Calculated basal-plane product of resistivity and mean free path and density of crystals of space group I4/mmm

We calculated the basal-plane product of resistivity and mean free path and density of 8 crystals of space group I4/mmm with r2SCAN. The calculations were run in the unnamed code. The results are in the table.

| crystal | basal-plane product of resistivity and mean free path (×10⁻¹⁶ Ω m²) | density (g/cm³) |
|---|---|---|
| HfTi2N3 | 6.07 | 8.47 |
| Ta2PtRu | 7.13 | 17.16 |
| CuAg2 | 8.24 | 10.06 |
| Nb2Ru | 8.64 | 9.60 |
| BaRh2P2 | 12.29 | 6.79 |
| YAg2B2C | 14.70 | 6.82 |
| YRu2Si2 | 16.37 | 6.97 |
| ZrF2 | 28.21 | 5.64 |

ZrF2 has the largest basal-plane product of resistivity and mean free path in the table, at 28.21 ×10⁻¹⁶ Ω m². HfTi2N3 has the smallest basal-plane product of resistivity and mean free path, at 6.07 ×10⁻¹⁶ Ω m². There is a trend in the table. Crystals with a higher density tend to have a smaller basal-plane product of resistivity and mean free path.

CuAg2 does not fit the trend when compared with HfTi2N3. It has the higher density of the two (10.06 g/cm³ and 8.47 g/cm³). However, its basal-plane product of resistivity and mean free path is larger (8.24 ×10⁻¹⁶ Ω m² and 6.07 ×10⁻¹⁶ Ω m²). The same happens with YRu2Si2 and BaRh2P2. YRu2Si2 has a higher density than BaRh2P2, 6.97 g/cm³ compared with 6.79 g/cm³. Its basal-plane product of resistivity and mean free path is larger, though: 16.37 ×10⁻¹⁶ Ω m² compared with 12.29 ×10⁻¹⁶ Ω m².